# Results for crystals of three elements: minimum direct gaps

Listed here are minimum direct gaps for 8 crystals of three elements. The values were obtained from calculations with r2SCAN0 in VASP 6.6.1. The crystal structures had been relaxed beforehand with r2SCAN. No calculation is involved in the mean atomic mass, which is fixed by the formula.

```
crystal   structure  minimum direct gap (eV)  mean atomic mass (u)
LaAlO3         R-3c                    6.508                 42.78
Sc2Hf2O7      Fd-3m                    4.979                 50.81
ZrSnO4         Pnc2                    5.974                 45.66
LiNbSe3         R3c                    2.169                 67.35
AlIn3O6         R-3                    4.458                 46.74
La2Zr2O7      Fd-3m                    6.712                 52.02
GaIn4P5         I-4                    2.502                 68.39
BaPH            R3m                    2.821                 56.44
```

At the top of the range in minimum direct gap stands La2Zr2O7 with 6.712 eV. At the bottom stands LiNbSe3 with 2.169 eV. Where the minimum direct gap is larger, the mean atomic mass is usually lower.

One exception is given by La2Zr2O7 and ZrSnO4, with values of minimum direct gap of 6.712 eV and 5.974 eV and values of mean atomic mass of 52.02 u and 45.66 u. Here the crystal with the larger minimum direct gap, La2Zr2O7, has the higher mean atomic mass. A mean minimum direct gap of 5.726 eV is found for the 5 crystals that contain oxygen. For the others, the mean is 2.497 eV.